We report the Fermi velocity, lattice parameter a and density of 9 crystals of space group Fd-3m. All values were computed with PBEsol in GPAW.

```
crystal,mean Fermi velocity (×10⁵ m/s),a (Å),density (g/cm³)
LiTl,6.498,6.97,8.278
NaTl,7.095,7.45,7.308
AlAu,8.115,6.48,10.945
AlCu,8.333,6.00,5.566
AlAg,8.697,6.44,6.696
LiZn,10.130,6.07,4.290
LiCd,10.422,6.60,5.527
AlCd,12.615,6.79,5.903
ZnAl,13.348,6.33,4.835
```

At 13.348 ×10⁵ m/s, ZnAl shows the highest Fermi velocity of the set. LiTl shows the lowest, with 6.498 ×10⁵ m/s. A higher Fermi velocity usually goes with a lower density in this set. Compare AlCd with LiZn. The Fermi velocity is higher for AlCd (12.615 ×10⁵ m/s against 10.130 ×10⁵ m/s). The density is higher for AlCd (5.903 g/cm³ against 4.290 g/cm³). The Fermi velocity varies without a steady direction in AlCu 8.333 ×10⁵ m/s, AlAg 8.697 ×10⁵ m/s, AlAu 8.115 ×10⁵ m/s, where one element goes down its group.